Gathered in the table are 6 crystals that contain tellurium, together with their mean nearest-neighbour distance and density as calculated with UPET 0.3.1 using PET-OMAD-S. The mean atomic mass requires no calculation, since it is fixed by the formula of each crystal.

```json
[
  {"crystal": "LuTe", "structure": "NiAs type", "mean nearest-neighbour distance (Å)": 3.01, "mean atomic mass (u)": 151, "density (g/cm³)": 9.473},
  {"crystal": "NaNbAg2Te4", "structure": "I-42m", "mean nearest-neighbour distance (Å)": 2.71, "mean atomic mass (u)": 105, "density (g/cm³)": 5.231},
  {"crystal": "Cd2Hg2Te3Se", "structure": "R3m", "mean nearest-neighbour distance (Å)": 2.75, "mean atomic mass (u)": 136, "density (g/cm³)": 6.852},
  {"crystal": "ZnTeO4", "structure": "F-43m", "mean nearest-neighbour distance (Å)": 1.86, "mean atomic mass (u)": 43, "density (g/cm³)": 2.623},
  {"crystal": "Mg2BeCd2Te5", "structure": "R3m", "mean nearest-neighbour distance (Å)": 2.68, "mean atomic mass (u)": 92, "density (g/cm³)": 4.872},
  {"crystal": "Al4TeSeC2", "structure": "R3m", "mean nearest-neighbour distance (Å)": 2.11, "mean atomic mass (u)": 42, "density (g/cm³)": 3.950}
]
```

The mean nearest-neighbour distance spans the range from 1.86 Å for ZnTeO4 to 3.01 Å for LuTe. Without a single exception, the ranking by density reproduces the ranking by mean nearest-neighbour distance. These calculations leave open whether each of the crystals can be made, and several of them have so far existed only on paper.